This table records the mean nearest-neighbour distance, surface energy and minimum direct gap obtained for 14 films with (11-20) faces. All values were calculated with PBE in VASP 6.6.1.

| crystal | crystal structure | film | mean nearest-neighbour distance (Å) | surface energy (J/m²) | minimum direct gap (eV) |
|---|---|---|---|---|---|
| SrIn2As2(11-20) | P6_3/mmc | 4.3 Å | 2.702 | 0.487 | 0.61 |
| Al3Ga2AsP4(11-20) | R3m | 7.9 Å | 2.362 | 0.769 | 1.49 |
| In5AsP4(11-20) | R3m | 6.4 Å | 2.571 | 0.578 | 0.92 |
| ZnCdO2(11-20) | P3m1 | 6.9 Å | 1.994 | 0.619 | 0.92 |
| MgZnO2(11-20) | R3m | 9.8 Å | 1.945 | 1.099 | 1.94 |
| Sb(11-20) | R-3m | 6.6 Å | 2.806 | 0.395 | 0.43 |
| Sr2IBrCl2(11-20) | R3m | 9.6 Å | 2.952 | 0.160 | 3.76 |
| Al4GaAs5(11-20) | R3m | 4.1 Å | 2.418 | 0.540 | 2.00 |
| MgTe(11-20) | wurtzite | 4.6 Å | 2.747 | 0.258 | 3.02 |
| Al2Ga3As4P(11-20) | R3m | 4.0 Å | 2.391 | 0.504 | 1.88 |
| ZnCd3HgTe5(11-20) | R3m | 6.9 Å | 2.768 | 0.192 | 1.28 |
| AlGaO3(11-20) | R-3 | 9.9 Å | 1.865 | 1.563 | 2.21 |
| BeTe(11-20) | wurtzite | 12.0 Å | 2.410 | 0.364 | 2.30 |
| Mg2AsI(11-20) | R3m | 8.9 Å | 2.609 | 0.251 | 1.42 |

Crystals with a higher surface energy mostly had a smaller mean nearest-neighbour distance. One exception was Sb(11-20): its surface energy was higher than that of Mg2AsI(11-20) (0.395 J/m² against 0.251 J/m²), yet its mean nearest-neighbour distance was larger (2.806 Å against 2.609 Å). SrIn2As2(11-20) and BeTe(11-20) formed a further exception: SrIn2As2(11-20) had the higher surface energy of the two (0.487 J/m² against 0.364 J/m²), yet its mean nearest-neighbour distance of 2.702 Å was larger than the 2.410 Å of BeTe(11-20). Of all entries, the mean nearest-neighbour distance of Sr2IBrCl2(11-20) was largest (2.952 Å), and that of AlGaO3(11-20) was smallest (1.865 Å).